Collected below are the formation energy and mean nearest-neighbour distance of 13 crystals that contain tungsten, obtained from r2SCAN calculations carried out with VASP.

```
crystal            formation energy (eV/atom)  mean nearest-neighbour distance (Å)
Ta2W4CN5 (Cm)                         -0.5411                                2.191
W3Mo2 (Fmmm)                           0.0044                                2.736
WN (wurtzite)                         -0.1423                                1.996
Nb2PtW (Amm2)                         -0.2090                                2.756
Al3WMo2O12 (C2/m)                     -2.6842                                1.882
WO3 (P2_1/c)                          -2.3103                                1.802
Re2WO9 (P-3m1)                        -1.8562                                1.880
CuWS4 (P-1)                           -0.3549                                2.234
HfWSi4 (Cmmm)                         -0.2521                                2.669
TaW2Mo3C6 (P3m1)                      -0.2254                                2.196
TiV2W3N6 (Imm2)                       -1.0003                                2.122
WPO5 (P4/nmm)                         -2.2750                                1.637
PtW2Si3 (Cm)                          -0.0750                                2.537
```

- The formation energy ranges from -2.6842 eV/atom for Al3WMo2O12 to 0.0044 eV/atom for W3Mo2.
- A higher formation energy generally goes along with a larger mean nearest-neighbour distance in this table.
- A comparison of WN with CuWS4 runs the other way. With -0.1423 eV/atom against -0.3549 eV/atom, the formation energy of WN is higher, while its mean nearest-neighbour distance, 1.996 Å against 2.234 Å, is smaller.
- Of the crystals listed, 4 contain oxygen. Their mean formation energy is -2.2814 eV/atom, against -0.3106 eV/atom for the remainder.